**Calculated maximum gap near the Fermi level, maximum atomic spin moment, defect formation energy and maximum shift of a host atom of point defects in crystals that contain aluminium**

Calculations with r2SCAN in VASP gave the maximum gap near the Fermi level, maximum atomic spin moment, defect formation energy and maximum shift of a host atom shown here for 7 point defects in crystals that contain aluminium.

```
crystal   crystal structure                                      defect  max. gap near the Fermi level (eV)  max. spin moment of an atom (μB)  defect formation energy (eV)  max. shift of a host atom (Å)
AlF3              ReO3 type            F interstitial, cell of 33 atoms                                8.14                               0.7                           1.6                          0.029
Mg2AlIN2              I-4m2                 I vacancy, cell of 29 atoms                                0.61                               0.0                           2.0                          0.238
AlIn3P4               P-43m            P interstitial, cell of 33 atoms                                0.51                               0.2                           3.0                          1.245
AlAs            zinc blende         Al-on-As antisite, cell of 32 atoms                                0.66                               0.2                           3.1                          0.107
Al5B2P7                Imm2   P vacancy (next to 2 B), cell of 27 atoms                                0.52                               0.2                           4.2                          0.501
Al2O3                  C2/m  Al vacancy (4-fold site), cell of 29 atoms                                4.36                               0.7                           4.3                          0.153
Al2AsP                  R3m                 P vacancy, cell of 27 atoms                                1.15                               0.1                           4.9                          0.514
```

A larger maximum gap near the Fermi level mostly goes with a smaller maximum shift of a host atom in this set. Against the trend, the P vacancy in Al2AsP, although its maximum gap near the Fermi level (1.15 eV) is larger than that of the I vacancy in Mg2AlIN2 (0.61 eV), has a maximum shift of a host atom of 0.514 Å, which is larger than the 0.238 Å of the I vacancy in Mg2AlIN2. The energies listed are for neutral defects, with the pure elements as the reservoir for exchanged atoms.